All values in the table come from revTPSS calculations in VASP 6.6.1, and they cover the band gap and electron affinity of 8 sheets that contain selenium. Relaxation of the structures was done earlier, with PBE+D3(BJ).

| crystal | form | band gap (eV) | electron affinity (eV) |
|---|---|---|---|
| WSe2 | 4 layers | 1.0 | 3.87 |
| WMoSe4 | 2 layers | 1.1 | 3.94 |
| Ga3In3Te2Se4 | single layer | 1.6 | 3.98 |
| MoSe2 | 4 layers | 0.8 | 4.16 |
| InSe | 3 layers | 1.0 | 4.63 |
| HfSe2 | parallel, Se over a deeper Se | 0.5 | 5.10 |
| Zr2Se3S | single layer | 0.5 | 5.29 |
| GeSn2Se6 | 3 layers | 0.3 | 5.53 |

In terms of electron affinity, the range runs from 3.87 eV for WSe2 up to 5.53 eV for GeSn2Se6. Crystals with a larger band gap mostly have a smaller electron affinity, though not in every case. Compare Ga3In3Te2Se4 with WSe2. The band gap of Ga3In3Te2Se4 is larger (1.6 eV against 1.0 eV), and still its electron affinity of 3.98 eV is larger than that of WSe2, which is 3.87 eV.